For 12 crystals that contain rhodium, the elastic constant C44, minimum optical phonon frequency, elastic constant C13 and elastic constant C12 given below were obtained from SevenNet-0 calculations carried out in SevenNet.

<table>
<tr><th>crystal</th><th>structure</th><th>C44 (GPa)</th><th>min. optical phonon at Γ (cm⁻¹)</th><th>C13 (GPa)</th><th>C12 (GPa)</th></tr>
<tr><td>RhW</td><td>WC type</td><td>51.4</td><td>86.7</td><td>221.6</td><td>292.43</td></tr>
<tr><td>TaRhIr2</td><td>P4/mmm</td><td>52.1</td><td>48.3</td><td>259.0</td><td>270.93</td></tr>
<tr><td>Co2Rh</td><td>P-3m1</td><td>58.2</td><td>55.6</td><td>164.3</td><td>258.19</td></tr>
<tr><td>TaRh6Mo</td><td>P-6m2</td><td>50.5</td><td>59.9</td><td>204.3</td><td>204.35</td></tr>
<tr><td>Al2RhIr</td><td>P4/mmm</td><td>53.9</td><td>85.5</td><td>200.0</td><td>202.20</td></tr>
<tr><td>TiCo3Rh3W</td><td>P-4m2</td><td>77.5</td><td>80.9</td><td>183.0</td><td>200.56</td></tr>
<tr><td>TaCo3Rh3W</td><td>P-4m2</td><td>73.5</td><td>71.5</td><td>187.0</td><td>196.88</td></tr>
<tr><td>Al2NiRh</td><td>P4/mmm</td><td>54.3</td><td>116.6</td><td>162.1</td><td>171.75</td></tr>
<tr><td>Al3NiRhIr</td><td>P3m1</td><td>19.5</td><td>91.3</td><td>154.8</td><td>169.71</td></tr>
<tr><td>HfRhSi</td><td>P-62m</td><td>59.0</td><td>68.3</td><td>163.6</td><td>147.54</td></tr>
<tr><td>Al3NiPtRh</td><td>P3m1</td><td>2.0</td><td>53.6</td><td>133.3</td><td>146.09</td></tr>
<tr><td>Mn3Al3Rh2</td><td>P-6m2</td><td>30.1</td><td>-80.5</td><td>76.8</td><td>133.74</td></tr>
</table>

The elastic constant C44 shows no systematic dependence on the minimum optical phonon frequency for these crystals. Al2NiRh and Mn3Al3Rh2 mark the two ends of the minimum optical phonon frequency range, at 116.6 cm⁻¹ and -80.5 cm⁻¹ respectively. The table reports imaginary phonon frequencies with a negative sign. Their presence indicates that the structure as given is not a stable one.